For 10 crystals that contain aluminium, the minimum direct gaps were calculated with AM05, using Elk, and are collected in the table below. The geometry of each crystal was taken from a previous relaxation with PBE. Of the listed quantities, the mean atomic mass is the one that does not depend on the calculations, since the formula determines it.

| crystal | structure | mean atomic mass (u) | minimum direct gap (eV) |
|---|---|---|---|
| AlN | zinc blende | 20 | 4.0 |
| NbAlFe2 | Heusler | 58 | 0.2 |
| AlInP2 | P3m1 | 51 | 1.5 |
| GaAlP2 | P-4m2 | 40 | 1.7 |
| YScAlN3 | P3m1 | 34 | 1.4 |
| AlGa2N3 | P3m1 | 35 | 2.2 |
| AlN | NiAs type | 20 | 4.9 |
| AlGa2As3 | P3m1 | 65 | 0.5 |
| AlN | P6_3/mmc | 20 | 3.3 |
| TaAlFe2 | Heusler | 80 | 0.2 |

There is a general trend in the table. When the mean atomic mass is higher, the minimum direct gap is in most cases smaller. The trend does not hold for GaAlP2 and YScAlN3. Although GaAlP2 has the higher mean atomic mass, 40 u compared with 34 u, its minimum direct gap of 1.7 eV is larger than that of YScAlN3, 1.4 eV.